**Calculated net spin moment per atom and density of crystals that contain manganese**

This report covers 14 crystals that contain manganese. Their net spin moment per atom and density were obtained from r2SCAN calculations carried out in GPAW and are given in the following table.

```json
[
  {"crystal": "KMnAs (P4/nmm)", "net moment per atom (μB)": 0.000, "density (g/cm³)": 3.783},
  {"crystal": "MnCdS2 (Cm)", "net moment per atom (μB)": 0.000, "density (g/cm³)": 4.103},
  {"crystal": "Mg2Mn3O8 (C2/m)", "net moment per atom (μB)": 0.692, "density (g/cm³)": 4.294},
  {"crystal": "Mg2MnIn (Heusler)", "net moment per atom (μB)": 1.070, "density (g/cm³)": 4.477},
  {"crystal": "MnCdSe2 (Cm)", "net moment per atom (μB)": 0.000, "density (g/cm³)": 5.020},
  {"crystal": "MnCdTe2 (Cm)", "net moment per atom (μB)": 0.000, "density (g/cm³)": 5.294},
  {"crystal": "MnZn4 (Im-3m)", "net moment per atom (μB)": 0.000, "density (g/cm³)": 5.560},
  {"crystal": "RbMnBi (P4/nmm)", "net moment per atom (μB)": 0.000, "density (g/cm³)": 5.726},
  {"crystal": "Mn2Cd2Te3Se (P3m1)", "net moment per atom (μB)": 1.249, "density (g/cm³)": 6.492},
  {"crystal": "MnCdTe2 (P-3m1)", "net moment per atom (μB)": 1.249, "density (g/cm³)": 6.568},
  {"crystal": "MnFeAs (P-62m)", "net moment per atom (μB)": 1.601, "density (g/cm³)": 7.783},
  {"crystal": "MnGaNi2 (Heusler)", "net moment per atom (μB)": 1.177, "density (g/cm³)": 8.337},
  {"crystal": "MnPd2Sb (Heusler)", "net moment per atom (μB)": 1.119, "density (g/cm³)": 9.618},
  {"crystal": "MnAu2Sn (Heusler)", "net moment per atom (μB)": 1.085, "density (g/cm³)": 12.563}
]
```

In general, the higher the density, the larger the net spin moment per atom, with some exceptions. RbMnBi and Mg2MnIn form an exception: the higher density belongs to RbMnBi (5.726 g/cm³, compared with 4.477 g/cm³), whereas its net spin moment per atom (0.000 μB) is smaller than that of Mg2MnIn (1.070 μB).